Lattice parameter a and density across a set of crystals of space group P-43m that contain germanium

The table below lists the lattice parameter a and density of 6 crystals of space group P-43m that contain germanium, which I calculated with AM05 in VASP 6.6.1.

| crystal | a (Å) | density (g/cm³) |
|---|---|---|
| Si7Ge | 5.4665 | 2.7 |
| Si4GeC3 | 4.6578 | 3.6 |
| Si4Ge3C | 5.2327 | 4.0 |
| Si3Ge5 | 5.5963 | 4.2 |
| SiGe7 | 5.6677 | 4.9 |
| Hf4PdPt3Ge4 | 6.0815 | 12.5 |

The lowest density belonged to Si7Ge (2.7 g/cm³) and the highest density to Hf4PdPt3Ge4 (12.5 g/cm³). There was a general tendency for a higher density to go with a larger lattice parameter a. This did not hold for Si4GeC3 compared with Si7Ge. With a higher density of 3.6 g/cm³ against 2.7 g/cm³, Si4GeC3 still had a smaller lattice parameter a, 4.6578 Å against 5.4665 Å.